Using VASP at the HSE06 level, we calculated the mean nearest-neighbour distance and effective electron mass of 9 crystals of space group C2. The values are listed below.

```
crystal,mean nearest-neighbour distance (Å),electron mass (mₑ)
Mg3ZnC4N8,1.424,0.7
Hf3Si3N8,1.791,0.7
MgBe3Ge4P8,2.228,0.6
CdAg2SiSe2S2,2.333,0.2
AlGa3Ag4S8,2.349,0.2
Zn4SiSn3P8,2.364,0.4
AlGa3Ag4Se8,2.476,0.1
Li2Ga2TeSe3,2.476,0.3
AlGa3Ag4Te8,2.677,0.1
```

At the top of the range for mean nearest-neighbour distance is AlGa3Ag4Te8, with 2.677 Å. At the bottom is Mg3ZnC4N8, with 1.424 Å. The effective electron mass and the mean nearest-neighbour distance broadly move in opposite directions. A crystal with a larger effective electron mass will usually have a smaller mean nearest-neighbour distance, though not always.

Zn4SiSn3P8 and CdAg2SiSe2S2 go against this tendency. The effective electron mass is larger for Zn4SiSn3P8 (0.4 mₑ) than for CdAg2SiSe2S2 (0.2 mₑ), whereas the mean nearest-neighbour distance of Zn4SiSn3P8, 2.364 Å, is larger than that of CdAg2SiSe2S2, 2.333 Å. The mean nearest-neighbour distance increases steadily along the series AlGa3Ag4S8 2.349 Å, AlGa3Ag4Se8 2.476 Å, AlGa3Ag4Te8 2.677 Å, in which a single element is replaced by the next one down its group. Whether all of these crystals can be made is not something this type of calculation can answer, and some exist only on paper.